This memo collects calculated maximum atomic spin moments for 10 crystals that contain cobalt. The calculations were run with WC in FLEUR MaX-R8.1. Structural relaxation was done in advance with PBEsol, and these calculations start from the relaxed structures. The mean atomic mass column follows from the chemical formula and does not depend on the calculations.

| crystal | max. spin moment of an atom (μB) | mean atomic mass (u) |
|---|---|---|
| BeFeCo2 (Heusler) | 2.410 | 45.68 |
| CrCoSi (P6_3/mmc) | 1.205 | 46.34 |
| TiVCo6N2 (Fm-3m) | 1.417 | 48.04 |
| FeCo3 (C2/m) | 2.457 | 58.16 |
| CoCu (R-3m) | 1.553 | 61.24 |
| CoNi6Pt (P4/mmm) | 1.799 | 75.77 |
| CoPdGe (P4/nmm) | 0.485 | 79.33 |
| CoAg (WC type) | 1.772 | 83.40 |
| Co2PdPt (P2_1/m) | 1.890 | 104.84 |
| CoIr (P-3m1) | 1.610 | 125.58 |

The maximum atomic spin moment ranges from 0.485 μB for CoPdGe to 2.457 μB for FeCo3. There is no clear connection between the mean atomic mass and the maximum atomic spin moment of these crystals. Although BeFeCo2 and CrCoSi share almost the same mean atomic mass (45.68 u against 46.34 u), the maximum atomic spin moment of BeFeCo2 is 2.410 μB and that of CrCoSi is 1.205 μB.